# Calculated net spin moments per atom for crystals that contain titanium

Calculations with revPBE in Quantum ESPRESSO give the net spin moments per atom shown here. The set holds 7 crystals that contain titanium. Structure relaxation was done separately, with PBE. The calculations do not give the mean atomic mass. It follows directly from the formula.

| crystal | structure | net moment per atom (μB) | mean atomic mass (u) |
|---|---|---|---|
| TiAu3 | I4/mmm | 0.01 | 160 |
| TiFe2BiO6 | R3 | 0.01 | 46 |
| TiNbVO6 | Cm | 0.22 | 32 |
| Ti2NiCuO6 | R3 | 0.30 | 31 |
| Ti2CoNiO6 | R3 | 0.50 | 31 |
| Ti2FeNiO6 | R3 | 0.60 | 31 |
| Ti3NbO8 | C2/m | 0.00 | 30 |

No clear link between mean atomic mass and net spin moment per atom appears here. A mean net spin moment per atom of 0.47 μB holds for the 3 crystals that contain nickel. The remaining crystals average 0.06 μB. The largest net spin moment per atom belongs to Ti2FeNiO6 (0.60 μB). The smallest net spin moment per atom belongs to Ti3NbO8 (0.00 μB).